## Crystals of three elements: shear modulus and effective electron mass

Using r2SCAN as implemented in VASP, the shear modulus and effective electron mass were computed for 11 crystals of three elements. The table summarizes these values.

| crystal | structure | shear modulus (GPa) | electron mass (mₑ) |
|---|---|---|---|
| K2PtCl4 | P4/mmm | 9 | 0.92 |
| Li4IBr3 | Pm-3m | 14 | 0.36 |
| LaTlS2 | R-3m | 23 | 1.05 |
| KCdF3 | cubic perovskite | 24 | 0.47 |
| AlInAs2 | P-4m2 | 36 | 0.09 |
| KNiF3 | cubic perovskite | 42 | 2.35 |
| BaPbO2 | P4/mmm | 42 | 0.21 |
| Mg8Si3Ge | Pm-3m | 51 | 0.23 |
| ZrPtGe | half-Heusler | 66 | 1.11 |
| B4P3N | P-43m | 195 | 0.45 |
| GaB3N4 | P-43m | 246 | 0.49 |

Sorting the crystals by shear modulus reveals no consistent pattern in their effective electron mass.